Calculated formation energy, density and volume per atom for crystals of three elements

We ran PET-MAD-S 1.6+D3(BJ) calculations in UPET 0.3.1 for 10 crystals of three elements, and the table gives their formation energy, density and volume per atom.

```
crystal      structure  formation energy (eV/atom)  density (g/cm³)  volume per atom (Å³)
Mg4Te3Se           R3m                      -1.145             3.72                31.160
HgIF             P-4m2                      -1.007             7.18                26.697
Sn2Se3S             Pc                      -0.473             5.54                25.302
GeSnS4             I-4                      -0.495             3.50                25.248
ZrSeS             P3m1                      -1.734             4.66                24.015
AlGaSe3            R3c                      -0.714             5.36                20.677
Al3GaP4         P6_3mc                      -0.660             2.82                20.232
Cs2GeF6          Fm-3m                      -3.062             4.25                19.657
TiPtGe    half-Heusler                      -0.969            10.11                17.286
AgBiF4            R-3m                      -2.105             7.09                15.342
```

TiPtGe tops the table in density with 10.11 g/cm³, while Al3GaP4 comes last with 2.82 g/cm³. For these crystals, the density and the volume per atom show no evident connection. The density equals the mean atomic mass divided by the volume per atom. With the mass in u and the volume in Å³, multiplying by 1.6605 gives g/cm³.